**Crystals of three elements: mean nearest-neighbour distance and band gap**

For 14 crystals of three elements I ran SCAN+rVV10 calculations in VASP to get the mean nearest-neighbour distance and band gap. The values are in the table. I took the mean atomic mass from the formula, not from the calculations.

```
crystal,mean nearest-neighbour distance (Å),mean atomic mass (u),band gap (eV)
Li2NbF6 (P-31m),1.9718,24.5,0.0
Li2HfF6 (P-31m),1.9786,34.0,8.3
Ag2WO4 (spinel),1.9806,66.2,1.9
Sc3InN4 (P-43m),2.1108,38.2,2.6
HfCdN2 (P3m1),2.1667,79.7,1.4
Ti3AlN (Pm-3m),2.2258,36.9,0.0
BaBiO3 (R-3),2.2606,78.9,0.2
Zn3HgS4 (P-43m),2.3543,65.6,1.7
Mo3AsP2 (P-62c),2.4580,70.8,0.0
LiNbSe3 (R3c),2.4636,67.4,0.8
Ba4CdO5 (I4/m),2.5349,74.2,2.6
Li2GaRh (F-43m),2.5532,46.6,0.0
Hg2SeS (P-4m2),2.5834,128.1,0.0
Sb2Te2Se3 (C2/m),2.7303,105.1,0.6
```

The mean nearest-neighbour distance runs from 1.9718 Å for Li2NbF6 up to 2.7303 Å for Sb2Te2Se3. Where the mean atomic mass is higher, the mean nearest-neighbour distance is usually larger too. The rule is not strict.

HfCdN2 and Li2GaRh do not fit the trend: mean atomic mass 79.7 u against 46.6 u, yet mean nearest-neighbour distance 2.1667 Å against 2.5532 Å, so the mean nearest-neighbour distance of HfCdN2 is smaller. Ag2WO4 and LiNbSe3 have nearly the same mean atomic mass (66.2 u and 67.4 u), but clearly different mean nearest-neighbour distances (1.9806 Å and 2.4636 Å).